Calculated electron affinity and mean nearest-neighbour distance for films that contain cadmium

For 9 films that contain cadmium, electron affinity and mean nearest-neighbour distance were calculated with PBEsol using GPAW. The results are listed below.

| crystal | crystal structure | film | electron affinity (eV) | mean nearest-neighbour distance (Å) |
|---|---|---|---|---|
| CdO(11-20) | wurtzite | 5.5 Å | 4.98 | 2.12 |
| Cd2SeS(11-20) | R3m | 8.4 Å | 4.34 | 2.50 |
| CdSnAsP(11-20) | R3m | 4.2 Å | 4.20 | 2.50 |
| MnCdTeSe(11-20) | R3m | 4.4 Å | 4.13 | 2.53 |
| Cd2TeS(11-20) | P3m1 | 6.5 Å | 3.89 | 2.55 |
| CdSe(11-20) | wurtzite | 4.3 Å | 3.74 | 2.56 |
| Cd3Te2Se(100) | Imm2 | 9.0 Å | 4.00 | 2.65 |
| Cd2TeSe(100) | P4/nmm | 4.2 Å | 4.14 | 2.66 |
| Rb2CdCl4(100) | I4/mmm | 10.4 Å | 3.00 | 2.75 |

At the top of the mean nearest-neighbour distance range is Rb2CdCl4(100) with 2.75 Å. At the bottom is CdO(11-20) with 2.12 Å. Mean nearest-neighbour distance and electron affinity tend to move in opposite directions: where mean nearest-neighbour distance is larger, electron affinity is usually smaller. An exception: Cd2TeSe(100) has a mean nearest-neighbour distance of 2.66 Å against 2.55 Å for Cd2TeS(11-20), so the larger value, but an electron affinity of 4.14 eV against 3.89 eV, which is larger.